The table lists volume per atom, bulk modulus and longitudinal speed of sound for 9 crystals of space group P2, calculated at the MACE-MPA-0 level with MACE.

| crystal | volume per atom (Å³) | bulk modulus (GPa) | longitudinal speed of sound (km/s) |
|---|---|---|---|
| HfTiTaSi6 | 14.865 | 193.8 | 7.020 |
| La2TaNbO8 | 14.096 | 131.4 | 5.535 |
| ZrHfCo3NiSi4 | 13.567 | 181.4 | 6.389 |
| Y2TaNbO8 | 12.718 | 138.0 | 5.907 |
| Sc2TaNbO8 | 12.020 | 162.2 | 6.637 |
| HfTa2ZnO8 | 11.961 | 160.5 | 5.350 |
| MgZnW2O8 | 11.558 | 130.6 | 5.486 |
| MgTa2SiO8 | 10.430 | 185.8 | 6.527 |
| ZrHfSiGeO8 | 10.417 | 217.3 | 7.150 |

Among these crystals, the highest longitudinal speed of sound belongs to ZrHfSiGeO8 and the lowest longitudinal speed of sound to HfTa2ZnO8. In general, the bulk modulus is higher where the longitudinal speed of sound is higher. La2TaNbO8 and HfTa2ZnO8 go against this tendency: La2TaNbO8 has the higher longitudinal speed of sound (5.535 km/s against 5.350 km/s), yet its bulk modulus is lower (131.4 GPa against 160.5 GPa). The 4 crystals that contain silicon have a mean longitudinal speed of sound of 6.771 km/s, the others one of 5.783 km/s. The series Sc2TaNbO8 6.637 km/s, Y2TaNbO8 5.907 km/s, La2TaNbO8 5.535 km/s replaces one element by the next in its group, and the longitudinal speed of sound decreases each time.